Results for films with (110) faces that contain germanium: mean nearest-neighbour distance and surface energy

Below are 15 films with (110) faces that contain germanium. Their mean nearest-neighbour distance and surface energy come from PET-MAD-S 1.6 calculations run in UPET.

<table>
<tr><th>crystal</th><th>crystal structure</th><th>film</th><th>mean nearest-neighbour distance (Å)</th><th>surface energy (J/m²)</th></tr>
<tr><td>Ti2SiGe(110)</td><td>P2/m</td><td>6.8 Å</td><td>2.5548</td><td>1.38</td></tr>
<tr><td>TiVSi2Ge2(110)</td><td>F222</td><td>6.3 Å</td><td>2.4395</td><td>1.73</td></tr>
<tr><td>Ga2GeTe(110)</td><td>I-42d</td><td>4.2 Å</td><td>2.4777</td><td>0.53</td></tr>
<tr><td>Li2ZnGe(110)</td><td>F-43m</td><td>10.8 Å</td><td>2.5609</td><td>0.76</td></tr>
<tr><td>GeBiTe2(110)</td><td>P2/m</td><td>6.2 Å</td><td>2.8190</td><td>0.15</td></tr>
<tr><td>HfGeTe4(110)</td><td>Cmc2_1</td><td>7.7 Å</td><td>2.7091</td><td>0.60</td></tr>
<tr><td>ThGe2(110)</td><td>I4_1/amd</td><td>7.1 Å</td><td>2.7325</td><td>0.82</td></tr>
<tr><td>TiNbGe4(110)</td><td>F222</td><td>8.7 Å</td><td>2.5869</td><td>1.91</td></tr>
<tr><td>CdGeAs2(110)</td><td>I-42d</td><td>8.6 Å</td><td>2.4616</td><td>0.59</td></tr>
<tr><td>Si2GeC(110)</td><td>Pmc2_1</td><td>15.1 Å</td><td>1.9991</td><td>0.88</td></tr>
<tr><td>TiTaSi2Ge2(110)</td><td>F222</td><td>4.2 Å</td><td>2.4873</td><td>1.33</td></tr>
<tr><td>Ti2Si3Ge(110)</td><td>C222_1</td><td>6.0 Å</td><td>2.4791</td><td>1.68</td></tr>
<tr><td>YGe(110)</td><td>Cmcm</td><td>12.0 Å</td><td>2.7980</td><td>1.68</td></tr>
<tr><td>SiGeO4(110)</td><td>C222_1</td><td>10.2 Å</td><td>1.6503</td><td>1.24</td></tr>
<tr><td>WSiGe(110)</td><td>I4mm</td><td>11.5 Å</td><td>2.5738</td><td>1.74</td></tr>
</table>

In this table the surface energy and the mean nearest-neighbour distance show no clear relation.